The table lists the elastic constant C44, estimated Vickers hardness and maximum zone-centre phonon frequency without LO shift of 13 crystals of space group P-43m, calculated with MACE-MPA-0 in MACE.

```
crystal   C44 (GPa)  estimated Vickers hardness (GPa)  max. phonon at Γ, no LO shift (cm⁻¹)
B4PN3         139.4                                16                                   842
Al4PN3        102.0                                11                                   568
InB3N4         95.5                                15                                  1005
Si7Ge          63.7                                 7                                   411
InB3P4         55.9                                 6                                   473
Al4As3P        51.4                                 6                                   369
GeSn4C3        51.3                                 6                                   493
Si7Sn          47.3                                 6                                   418
Sn5C3          42.5                                 5                                   503
Ga4Sb3P        39.1                                 4                                   323
Ge7C           37.5                                 4                                   410
Al4Sb3P        37.3                                 4                                   339
Al4Sb3As       34.4                                 4                                   302
```

- Where the maximum zone-centre phonon frequency without LO shift is higher, the estimated Vickers hardness is mostly higher too.
- An exception is Sn5C3: its maximum zone-centre phonon frequency without LO shift is higher than that of Si7Ge (503 cm⁻¹ against 411 cm⁻¹), yet its estimated Vickers hardness is lower (5 GPa against 7 GPa).
- Of the crystals listed, InB3N4 has the highest maximum zone-centre phonon frequency without LO shift, at 1005 cm⁻¹, and Al4Sb3As the lowest maximum zone-centre phonon frequency without LO shift, at 302 cm⁻¹.